### Results for crystals of space group Amm2 that contain molybdenum: density of states near the Fermi level, density and mean nearest-neighbour distance

This table contains calculated values of density of states near the Fermi level, density and mean nearest-neighbour distance for 6 crystals of space group Amm2 that contain molybdenum. The calculations used PBEsol and were carried out in VASP. Mean atomic mass is listed for reference. It is determined by the formula and not by the calculations.

```
crystal   mean atomic mass (u)  DOS within 0.2 eV of the Fermi level (states/eV per atom)  density (g/cm³)  mean nearest-neighbour distance (Å)
NbMoSi4                  50.20                                                        0.6            5.937                                2.589
WMoO5                    51.40                                                        0.3            6.512                                1.898
TaWMoN3                  83.79                                                        0.4           13.601                                2.174
TaWMoP3                  92.28                                                        0.4           10.471                                2.460
TaWMoAs3                114.25                                                        0.5           11.636                                2.556
NbW3Mo2                 139.39                                                        0.5           14.617                                2.720
```

On the whole, mean nearest-neighbour distance follows density of states near the Fermi level. Entries with a higher density of states near the Fermi level mostly show a larger mean nearest-neighbour distance. Compare NbMoSi4 (density of states near the Fermi level 0.6 states/eV per atom, mean nearest-neighbour distance 2.589 Å) with NbW3Mo2 (density of states near the Fermi level 0.5 states/eV per atom, mean nearest-neighbour distance 2.720 Å). Here the crystal with the higher density of states near the Fermi level has the smaller mean nearest-neighbour distance.